The following table summarises calculated maximum shift of a host atom, outward shift of the neighbours and density of states near the Fermi level for 10 point defects in crystals that contain nitrogen, obtained with PBEsol in VASP.

```
crystal    crystal structure                                             defect  max. shift of a host atom (Å)  mean outward shift of neighbours (Å)  DOS within 0.4 eV of the Fermi level (states/eV per atom)
Al5AsP2N2                R3m          N vacancy (site 1 of 2), cell of 29 atoms                          0.913                                  0.18                                                      0.135
Al4In2PN5               P3m1         Al vacancy (site 4 of 4), cell of 35 atoms                          0.737                                  0.11                                                      0.066
ZrTiN2                P4/mmm                       Zr vacancy, cell of 31 atoms                          0.112                                  0.00                                                      0.388
ZrN                NiAs type                       Zr vacancy, cell of 35 atoms                          0.106                                  0.10                                                      0.276
Nb3MoCN2                I4mm         Nb vacancy (5-fold site), cell of 34 atoms                          0.104                                  0.00                                                      0.508
TaWN2                   Pmm2                       Ta vacancy, cell of 31 atoms                          0.099                                  0.06                                                      0.271
W2MoN3                   R32                        W vacancy, cell of 23 atoms                          0.071                                  0.06                                                      0.433
ZrHfTiN3                P2/m  Zr-on-Ti antisite (site 2 of 2), cell of 24 atoms                          0.052                                  0.05                                                      0.331
Nb4CN3                 P-3m1                        C vacancy, cell of 31 atoms                          0.036                                  0.02                                                      0.327
ZrHf2CN2                P3m1                Hf-on-Zr antisite, cell of 24 atoms                          0.028                                 -0.02                                                      0.279
```

Of the crystals listed, the N vacancy in Al5AsP2N2 has the largest outward shift of the neighbours (0.18 Å), while the smallest outward shift of the neighbours belongs to the Hf-on-Zr antisite in ZrHf2CN2 (-0.02 Å). The density of states near the Fermi level and the outward shift of the neighbours broadly move in opposite directions. Where the density of states near the Fermi level is higher, the outward shift of the neighbours is usually smaller. The trend does not hold for every pair. For the W vacancy in W2MoN3 the density of states near the Fermi level is 0.433 states/eV per atom, higher than the 0.279 states/eV per atom of the Hf-on-Zr antisite in ZrHf2CN2, but the outward shift of the neighbours of the W vacancy in W2MoN3 is 0.06 Å, which is larger than the -0.02 Å found for the Hf-on-Zr antisite in ZrHf2CN2. For the 3 crystals that contain carbon, the outward shift of the neighbours averages 0.00 Å. The remaining entries average 0.08 Å.